This table contains densities of states near the Fermi level of 17 crystals that contain silicon. The values come from r2SCAN calculations run in GPAW 26.7.0. All structures were first relaxed with PBEsol and then used as input. The mean atomic mass is not a calculated result. It follows from the chemical formula.

| crystal | mean atomic mass (u) | DOS within 0.2 eV of the Fermi level (states/eV per atom) |
|---|---|---|
| HfSi (Pnma) | 103.3 | 0.193 |
| Co3W3SiGe2 (P-62m) | 100.2 | 0.498 |
| Ta3NiSi4 (Pm) | 89.2 | 0.409 |
| Ru6SiGe2 (P-6) | 86.6 | 0.714 |
| ZrHfSi2 (Pmc2_1) | 81.5 | 0.212 |
| WSi2 (I4/mmm) | 80.0 | 0.069 |
| SiGePbC (P3m1) | 80.0 | 0.083 |
| HfTiSi2 (Pmc2_1) | 70.6 | 0.237 |
| Ni3PdSiGe3 (Pm) | 66.1 | 0.289 |
| LaZn3Si2 (P6/mmm) | 65.2 | 0.421 |
| Hf2TiSi6 (C222) | 63.7 | 0.347 |
| ZrNiSiGe (Pm) | 62.7 | 0.515 |
| Fe3Si (Fm-3m) | 48.9 | 0.665 |
| CoNiRuSi6 (P3m1) | 43.0 | 0.306 |
| Co2NiSi6 (P-3m1) | 38.3 | 0.212 |
| NiSi2 (fluorite) | 38.3 | 0.271 |
| Si3GeC2 (I-4m2) | 30.2 | 0.185 |

Of all entries, Ru6SiGe2 shows the highest density of states near the Fermi level (0.714 states/eV per atom) and WSi2 the lowest (0.069 states/eV per atom). Density of states near the Fermi level and mean atomic mass show no consistent connection in these data.